Table of electron affinity, mean nearest-neighbour distance, ionisation energy and minimum direct gap for films that contain antimony

This table lists the electron affinity, mean nearest-neighbour distance, ionisation energy and minimum direct gap of 13 films that contain antimony. All values were calculated with PBEsol in VASP.

```
crystal             crystal structure                    film  electron affinity (eV)  mean nearest-neighbour distance (Å)  ionisation energy (eV)  minimum direct gap (eV)
AlBSbAs(11-20)                    R3m                   3.8 Å                    4.07                               2.1584                     5.3                     1.32
Al4Ga2Sb3P3(11-20)                  –   9 Å, P at the surface                    4.44                               2.4515                     5.0                     0.60
GaIn2Sb3(100)                   I-4m2                   4.5 Å                    4.05                               2.7098                     4.8                     0.72
InAuSb2(11-20)                   P3m1                   6.4 Å                    4.56                               2.6791                     4.8                     0.25
AlInBSb3(010)                      Cm                   8.3 Å                    4.41                               2.4216                     4.7                     0.25
InSb(10-10)                  wurtzite                  11.9 Å                    3.99                               2.7979                     4.5                     0.56
B10Sb2P3N5(11-20)                   –  7 Å, Sb at the surface                    4.12                               1.6503                     4.5                     0.72
GaSb(110)                 zinc blende                  17.3 Å                    4.10                               2.6399                     4.5                     0.53
Ga2BiSb(110)                        –  9 Å, Bi at the surface                    3.81                               2.6532                     4.1                     0.74
CaAlCuSb2(11-20)                 P3m1                   8.8 Å                    3.43                               2.6895                     3.9                     0.70
ScNiSb(110)              half-Heusler                   4.3 Å                    3.49                               2.4193                     3.9                     0.43
Y2Ni2BiSb(11-20)                  R3m                   4.5 Å                    3.19                               2.5305                     3.5                     0.32
La2Zn2BiSbO2(100)                   –  8 Å, Bi at the surface                    2.60                               2.4566                     2.8                     0.24
```

In this table, the mean nearest-neighbour distance and the electron affinity show no clear relation. The largest mean nearest-neighbour distance belongs to InSb(10-10) (2.7979 Å). The smallest mean nearest-neighbour distance belongs to B10Sb2P3N5(11-20) (1.6503 Å).